**Crystals of three elements: minimum direct gaps**

This page collects calculated minimum direct gaps for 16 crystals of three elements. The calculations used LDA in CP2K 2026.2. The geometries come from an earlier relaxation with PBE+D3(BJ). Note on the mass column: these values come from the formulas, not from the calculations.

\begin{tabular}{lrr}
\hline
crystal & mean atomic mass (u) & minimum direct gap (eV) \\
\hline
CaGeF4 (P4/nmm) & 31 & 4.125 \\
Mg2H2O3 (P-3m1) & 14 & 3.909 \\
CaSnF4 (P4/nmm) & 39 & 3.591 \\
AlB5N6 (Amm2) & 14 & 3.075 \\
ZnSnO2 (P2\_1/m) & 54 & 1.487 \\
Mo2Se3S (P-3m1) & 77 & 1.459 \\
Hg6Si2O7 (C2/m) & 91 & 1.439 \\
MoSeS (C2/m) & 69 & 1.333 \\
MgSn5O6 (Cm) & 59 & 1.265 \\
Mo4Se7S (Cm) & 81 & 1.115 \\
LaScTe3 (P3m1) & 113 & 0.980 \\
Ga3SeS2 (C2/m) & 59 & 0.861 \\
ZrSn2S6 (C2/m) & 58 & 0.502 \\
CdSnO2 (Pmm2) & 66 & 0.344 \\
YSb3Te6 (R3m) & 122 & 0.309 \\
GaInSe2 (P-3m1) & 86 & 0.173 \\
\hline
\end{tabular}

The mean atomic mass and the minimum direct gap tend to move in opposite directions. Compare Hg6Si2O7 (mean atomic mass 91 u, minimum direct gap 1.439 eV) with ZrSn2S6 (mean atomic mass 58 u, minimum direct gap 0.502 eV). Here the crystal with the higher mean atomic mass has the larger minimum direct gap. CaGeF4 has the largest minimum direct gap here (4.125 eV). GaInSe2 has the smallest (0.173 eV).